What follows are calculated density and elastic constant C11 for 15 crystals that contain sulfur. I did the calculations in UPET 0.3.1 at the PET-OMAD-S level.

| crystal | density (g/cm³) | C11 (GPa) |
|---|---|---|
| Hg5Se4S (R3m) | 8.0 | 75.1 |
| Nb4Se3S (P-6m2) | 7.9 | 200.3 |
| ZrS (rock salt) | 5.9 | 319.9 |
| Ba2NiPtS6 (P3m1) | 5.5 | 80.7 |
| ZnIn4As4S (R3m) | 5.3 | 91.3 |
| Cd7SeS6 (R3m) | 5.0 | 86.3 |
| TiZnCuAgS4 (I-4) | 4.4 | 98.5 |
| ZrSn3S8 (R-3m) | 4.2 | 84.6 |
| Be3CdSe2S2 (P3m1) | 4.2 | 118.4 |
| Mg3Zn4Se5S2 (R3m) | 4.1 | 92.5 |
| Mg2ZnCuS4 (P4mm) | 3.9 | 151.3 |
| AlInS3 (P6_3/mmc) | 3.9 | 115.4 |
| LiYS2 (R-3m) | 3.4 | 115.1 |
| Al4As2S3 (P-6m2) | 3.3 | 149.8 |
| SiS2 (P3_221) | 2.4 | 50.9 |

Of all the crystals here, ZrS has the highest elastic constant C11, 319.9 GPa, and SiS2 the lowest elastic constant C11, 50.9 GPa. In this table, elastic constant C11 does not follow density in any consistent direction. The elastic constant C11 of Hg5Se4S is 75.1 GPa and that of Nb4Se3S is 200.3 GPa, even though their densities are nearly equal (8.0 g/cm³ and 7.9 g/cm³).